# Ionisation energy and band gap of sheets that contain molybdenum

The ionisation energy and band gap were calculated for 6 sheets that contain molybdenum. The method is HSE03. The program is VASP. All structures had been relaxed with PBE first. That is a different method from the one used here.

| crystal | ionisation energy (eV) | band gap (eV) |
|---|---|---|
| MoTe2 | 5.13 | 1.384 |
| MoS3 | 7.06 | 1.802 |
| MoS2 | 6.25 | 1.987 |
| Mo2TeS3 | 5.66 | 1.775 |
| Mo3Se2S4 | 5.99 | 1.889 |
| Mo2SeS3 | 6.04 | 1.918 |

- Crystals with a larger band gap mostly have a higher ionisation energy.
- The tendency does not hold for Mo2SeS3 and MoS3. The band gap of Mo2SeS3 is larger (1.918 eV, against 1.802 eV for MoS3). Its ionisation energy is lower (6.04 eV, against 7.06 eV).
- The ionisation energy is highest for MoS3 (7.06 eV) and lowest for MoTe2 (5.13 eV).